For 6 crystals that contain sulfur, the density of states near the Fermi level and Debye temperature were computed with PBEsol in the unnamed code. The table shows them.

```
crystal      structure  DOS within 0.2 eV of the Fermi level (states/eV per atom)  elastic Debye temperature (K)
Hf2Ni3S2          R-3m                                                      0.677                            335
Ba2AlOsS6        Fm-3m                                                      0.745                            307
Sc2GeS            R-3m                                                      0.338                            390
CdAg2PbTeS3         Cm                                                      0.260                            164
Ta2CS             R-3m                                                      0.328                            403
Ir3Sn2S2          R-3m                                                      0.352                            302
```

Across these crystals, the density of states near the Fermi level says little about the Debye temperature. Of the crystals in the table, Ba2AlOsS6 has the highest density of states near the Fermi level, 0.745 states/eV per atom, and CdAg2PbTeS3 the lowest density of states near the Fermi level, 0.260 states/eV per atom.